## Minimum direct gap and effective hole mass in a set of crystals that contain magnesium

The table below gives the minimum direct gap and effective hole mass of 13 crystals that contain magnesium, calculated with SCAN in VASP. Note on method: the structures were relaxed with PBEsol ahead of, and independently of, the calculations reported here. The mean atomic mass is not a calculated result but follows directly from the chemical formula.

```
crystal             minimum direct gap (eV)  mean atomic mass (u)  hole mass (mₑ)
Mg2GeO4 (P-3m1)                         4.0                  26.5             6.3
MgZnGe2O4 (P3m1)                        1.0                  37.4             2.6
MgZrAl2O6 (P4/mmm)                      3.1                  26.5             1.7
Mg2TiGeO6 (R3)                          3.8                  26.5             1.6
Lu2MgO4 (I4/mmm)                        3.9                  62.6             1.3
Mg3Zn2O5 (R-3m)                         3.0                  28.4             1.2
Mg2SnO4 (P-3m1)                         2.6                  33.0             1.2
Mg2ZnO3 (P-3m1)                         3.9                  27.0             1.1
MgZnCdO3 (Cm)                           1.2                  41.7             0.7
MgZn3Se4 (Cm)                           2.1                  67.0             0.4
MgPbTeSe (R3m)                          1.3                 109.5             0.3
MgZn4Te2Se3 (R3m)                       1.2                  77.8             0.3
Mg2Pb3SeS4 (R3m)                        1.1                  87.7             0.2
```

In terms of effective hole mass, Mg2GeO4 (6.3 mₑ) and Mg2Pb3SeS4 (0.2 mₑ) mark the two ends of the range. As a rule, though not without exceptions, the crystals with a higher mean atomic mass are those with a smaller effective hole mass. An exception is MgZnGe2O4 compared with Mg2ZnO3: although the mean atomic mass of MgZnGe2O4 is higher (37.4 u against 27.0 u), its effective hole mass is larger (2.6 mₑ against 1.1 mₑ).